For each of 12 crystals that contain phosphorus, maximum zone-centre phonon frequency without LO shift and electronic permittivity are given. These were obtained with r2SCAN+D3(BJ), run in the unnamed code.

\begin{tabular}{lrrr}
\hline
crystal & structure & max. phonon at Γ, no LO shift (cm⁻¹) & electronic relative permittivity \\
\hline
GaP & zinc blende & 366 & 9.3 \\
AlPSe2S2 & C2 & 536 & 5.5 \\
InPSe2S2 & C2 & 544 & 5.9 \\
AlP & zinc blende & 446 & 7.3 \\
BP & wurtzite & 825 & 8.7 \\
Ga3AsP2 & P3m1 & 380 & 9.9 \\
PH13C16O2 & P-1 & 3236 & 3.7 \\
AlP & wurtzite & 445 & 7.4 \\
CuPN2 & I-42d & 1028 & 6.1 \\
CdP2 & Pna2\_1 & 471 & 8.8 \\
MgP2O6 & C2/m & 1279 & 2.7 \\
Al3AsP2 & P3m1 & 450 & 7.6 \\
\hline
\end{tabular}

Ga3AsP2 has the highest electronic permittivity in the table, at 9.9. MgP2O6 has the lowest, at 2.7. A tendency is seen: as the electronic permittivity rises, the maximum zone-centre phonon frequency without LO shift mostly falls. Compare BP (electronic permittivity 8.7, maximum zone-centre phonon frequency without LO shift 825 cm⁻¹) with AlP (zinc blende) (electronic permittivity 7.3, maximum zone-centre phonon frequency without LO shift 446 cm⁻¹). BP has the higher electronic permittivity, yet the higher maximum zone-centre phonon frequency without LO shift.